## Calculated band gap and mean nearest-neighbour distance for crystals of three elements

r2SCAN+D3(BJ) calculations in VASP 6.6.1 gave the band gap and mean nearest-neighbour distance listed here for 9 crystals of three elements.

```
crystal	band gap (eV)	mean nearest-neighbour distance (Å)
Sb4Te3Se3 (Pm)	0.42	2.8451
HfPtS4 (C2/m)	0.77	2.4360
ReMo3S8 (P-6m2)	0.00	2.3980
Cu2SeBr2 (Pmmm)	0.00	2.3519
AgGaS2 (P-6m2)	0.00	2.3492
GeSnO3 (C2/m)	0.84	1.9264
AgS2N (Imm2)	0.00	1.7712
AlBN2 (P-4m2)	3.63	1.6906
InBN2 (Pmm2)	0.16	1.6160
```

The mean nearest-neighbour distance and the band gap did not follow each other in any clear way here.